Bulk modulus, lattice parameter a and band gap of crystals of space group P3m1 that contain selenium

Each row is one of 10 crystals of space group P3m1 that contain selenium, with its calculated bulk modulus, lattice parameter a and band gap. The method was PBE, and the program was the unnamed code.

```
crystal,bulk modulus (GPa),a (Å),band gap (eV)
Cd2Hg2SeS3,48.5,4.2643,0.000
ZnHg2SeS2,50.8,4.1513,0.000
CaTiSeO2,100.2,3.6302,0.662
Zn3Te2Se,46.6,4.2717,0.551
Cd3Te2Se,37.6,4.5833,0.249
SiPb3Se,19.7,4.3164,0.000
Cd2TeSe,38.9,4.5305,0.174
Mg2Cd2TeSe3,41.4,4.4052,0.926
ZnCd3Hg2Se5S,45.6,4.3038,0.000
Hg3Te2Se,36.3,4.6164,0.000
```

Bulk modulus and lattice parameter a run in opposite directions, as a rule. A higher bulk modulus mostly comes with a smaller lattice parameter a. One exception is Cd3Te2Se. Its bulk modulus is higher than that of SiPb3Se, 37.6 GPa against 19.7 GPa. Yet its lattice parameter a is larger, 4.5833 Å against 4.3164 Å. Hg3Te2Se has the largest lattice parameter a in the table, 4.6164 Å. CaTiSeO2 has the smallest lattice parameter a, 3.6302 Å.

PBE band gaps usually fall short of measured ones.